This table holds calculated values for 11 crystals that contain tin. It gives their density, density of states near the Fermi level, formation energy and volume per atom. r2SCAN in VASP was used. Some of these crystals exist only on paper. Calculations of this kind do not show which ones can be made.

| crystal | density (g/cm³) | DOS within 0.2 eV of the Fermi level (states/eV per atom) | formation energy (eV/atom) | volume per atom (Å³) |
|---|---|---|---|---|
| Si3Ge3Sn2 (Cm) | 4.57 | 0.02 | 0.11 | 24.5 |
| Al2SnC2 (P-3m1) | 4.72 | 0.23 | 0.34 | 13.8 |
| Ge9Sn (Imm2) | 5.35 | 0.01 | 0.02 | 24.0 |
| ZnSnSe2 (P4/mmm) | 6.15 | 0.20 | -0.38 | 23.1 |
| GeSn3Pb4 (P-43m) | 7.07 | 0.17 | 0.16 | 36.9 |
| In3Cu3Sn2 (P4mm) | 8.03 | 0.38 | 0.16 | 20.0 |
| AgSn2Pb2 (Ccc2) | 9.15 | 0.52 | 0.10 | 27.6 |
| Cu2AgSn (R3m) | 9.29 | 0.21 | 0.12 | 15.8 |
| InAu2PdSn4 (P2/m) | 9.55 | 0.41 | -0.17 | 23.7 |
| Ni6Sn2BiSb (Pmm2) | 9.70 | 0.49 | -0.04 | 15.8 |
| CoNiAu2Sn4 (P2/m) | 10.54 | 0.45 | -0.13 | 19.4 |

The density of states near the Fermi level is highest for AgSn2Pb2 (0.52 states/eV per atom) and lowest for Ge9Sn (0.01 states/eV per atom). Crystals with a higher density mostly have a higher density of states near the Fermi level. The tendency does not hold for GeSn3Pb4 and Al2SnC2. The density of GeSn3Pb4 is higher (7.07 g/cm³, against 4.72 g/cm³ for Al2SnC2). Its density of states near the Fermi level is lower (0.17 states/eV per atom, against 0.23 states/eV per atom). Mean density of states near the Fermi level of the 3 crystals that contain germanium: 0.07 states/eV per atom. Mean density of states near the Fermi level of the others: 0.36 states/eV per atom. AgSn2Pb2 and Cu2AgSn are close in density (9.15 g/cm³ and 9.29 g/cm³). They are far apart in density of states near the Fermi level (0.52 states/eV per atom and 0.21 states/eV per atom).